For this table we took 12 crystals of two elements and ran PET-OMat-S calculations in UPET to get their bulk modulus, shear modulus and density. Unlike the other columns, the mean atomic mass needed no calculation, since the formula fixed it.

\begin{tabular}{lrrrr}
\hline
crystal & mean atomic mass (u) & bulk modulus (GPa) & shear modulus (GPa) & density (g/cm³) \\
\hline
GdPt5 (P6/mmm) & 189 & 180 & 76.93 & 16.97 \\
AgAu4 (R-3m) & 179 & 124 & 10.68 & 16.62 \\
Hf2Ag (Cmcm) & 155 & 104 & 35.02 & 12.64 \\
CdAu (CsCl type) & 155 & 87 & 11.10 & 13.17 \\
CoPt (P4/mmm) & 127 & 152 & 99.27 & 15.69 \\
PtRu5 (P-6m2) & 117 & 284 & 140.64 & 13.76 \\
BeAu (CsCl type) & 103 & 138 & 47.25 & 13.17 \\
GaSb (Immm) & 96 & 48 & 28.28 & 6.60 \\
Cu3Pd2 (R-3m) & 81 & 150 & 54.62 & 10.01 \\
Al3Co (P6\_3/mmc) & 35 & 124 & 54.30 & 4.10 \\
GeO2 (Pbcn) & 35 & 214 & 122.94 & 6.07 \\
Si7Ge (Amm2) & 34 & 84 & 58.45 & 2.69 \\
\hline
\end{tabular}

For shear modulus, the range ran from 10.68 GPa for AgAu4 up to 140.64 GPa for PtRu5. Crystals whose bulk modulus was higher usually had a shear modulus that was higher as well, with some exceptions. One exception was AgAu4 against Si7Ge. AgAu4 had the higher bulk modulus (124 GPa against 84 GPa), yet its shear modulus was lower, 10.68 GPa against 58.45 GPa. We grouped together the 3 crystals that contain platinum. Their shear modulus averaged 105.61 GPa, while the other crystals averaged 46.96 GPa.